# Band gap, formation energy and volume per atom for a set of crystals that contain fluorine

Listed: band gap, formation energy and volume per atom of 11 crystals that contain fluorine, computed with r2SCAN in VASP. The mean atomic mass is given by the chemical formula alone and was not calculated.

```
crystal                structure  band gap (eV)  formation energy (eV/atom)  volume per atom (Å³)  mean atomic mass (u)
Zn2BeF6                     C222            5.6                       -2.76                18.520                  28.2
YOF                       P4/nmm            5.6                       -4.25                13.349                  41.3
CsRb3Ag2Bi2F12             P-4m2            2.9                       -2.46                19.944                  62.5
K2TeOF4                     Cmcm            5.4                       -2.48                17.324                  37.2
BaMgBr2F2                     Cm            4.6                       -3.10                23.444                  59.9
NaBiF4                      R-3m            5.0                       -2.71                14.825                  51.3
InF3                   ReO3 type            4.8                       -2.79                17.806                  43.0
RbAlF4                    P4/mbm            8.2                       -3.68                13.649                  31.4
BaLiF3          cubic perovskite            7.4                       -3.84                12.559                  40.3
Cs4Ni3HgF12                 R-3m            2.1                       -2.52                17.004                  56.8
K2PbClF6                   Fm-3m            0.0                       -2.06                21.318                  43.5
```

The largest volume per atom is found for BaMgBr2F2 (23.444 Å³), the smallest for BaLiF3 (12.559 Å³). A larger band gap mostly goes with a smaller volume per atom here. Compare Zn2BeF6 (band gap 5.6 eV, volume per atom 18.520 Å³) with Cs4Ni3HgF12 (band gap 2.1 eV, volume per atom 17.004 Å³). Zn2BeF6 has the larger band gap, yet the larger volume per atom.